Calculated elastic constant C11, elastic constant C13 and volume per atom of crystals that contain silver

The table that follows gathers 13 crystals that contain silver together with their elastic constant C11, elastic constant C13 and volume per atom. The values are not measured but calculated, with PBEsol as implemented in the unnamed code.

```
crystal,C11 (GPa),C13 (GPa),volume per atom (Å³)
AgAu3O2 (R-3m),100,66,17.26
LaAgO2 (R-3m),153,72,18.94
NbAlAgRu (I-4m2),214,150,15.48
TlAgSe2 (I-42d),59,45,28.40
AgInTe2 (P-4m2),65,39,33.01
ZnAgPt2 (P4/mmm),251,172,14.94
YAgS2 (P-42_1m),113,51,21.00
AgBS2 (I-42d),154,88,15.68
AlAgSiTe4 (I-4),49,27,29.54
SrAl2Ag (P4/mmm),64,48,21.30
YMgAg (P-62m),78,43,22.61
LiAg2 (CdI2 type),143,34,15.97
Cu2AgSn (P-6m2),101,75,17.34
```

The largest volume per atom in the table belongs to AgInTe2 and the smallest to ZnAgPt2. On the whole, crystals with a higher elastic constant C11 have a smaller volume per atom, although there are exceptions. Consider LaAgO2 and AgAu3O2. The elastic constant C11 is 153 GPa for LaAgO2 and 100 GPa for AgAu3O2, so LaAgO2 has the higher elastic constant C11. Its volume per atom, however, is larger: 18.94 Å³, as against 17.26 Å³. Although the elastic constant C11 of AgInTe2 (65 GPa) is close to that of SrAl2Ag (64 GPa), their volumes per atom differ markedly, at 33.01 Å³ and 21.30 Å³.